The table below covers 8 films that contain caesium and gives the minimum direct gap, ionisation energy and electron affinity of each. PBE+D3(BJ) calculations in CP2K supply every value. The calculations start from structures already relaxed with PBE.

```
crystal,crystal structure,film,minimum direct gap (eV),ionisation energy (eV),electron affinity (eV)
CsBiF6(11-20),R-3,8.2 Å,2.845,9.629,6.78
Cs2PbCl6(111),Fm-3m,12.5 Å,1.664,6.996,5.33
CsKSnCl6(110),F-43m,11.1 Å,2.570,7.292,4.72
Cs2SeC2SN2(100),–,"8 Å, Se at the surface",3.858,5.274,1.47
CsCSN(100),–,"8 Å, S at the surface",4.082,5.385,1.36
Cs2O(11-20),R-3m,4.3 Å,0.789,2.082,1.29
Cs2C2SN2O(100),–,"8 Å, O at the surface",4.169,5.229,1.08
CsH(110),CsCl type,10.9 Å,2.689,2.790,0.58
```

Cs2O(11-20) shows the lowest ionisation energy (2.082 eV), while CsBiF6(11-20) shows the highest (9.629 eV). Crystals with a higher ionisation energy mostly have a larger electron affinity as well. The tendency does not hold for CsKSnCl6(110) and Cs2PbCl6(111). Although CsKSnCl6(110) has a higher ionisation energy (7.292 eV, against 6.996 eV for Cs2PbCl6(111)), its electron affinity of 4.72 eV is smaller than the 5.33 eV of Cs2PbCl6(111).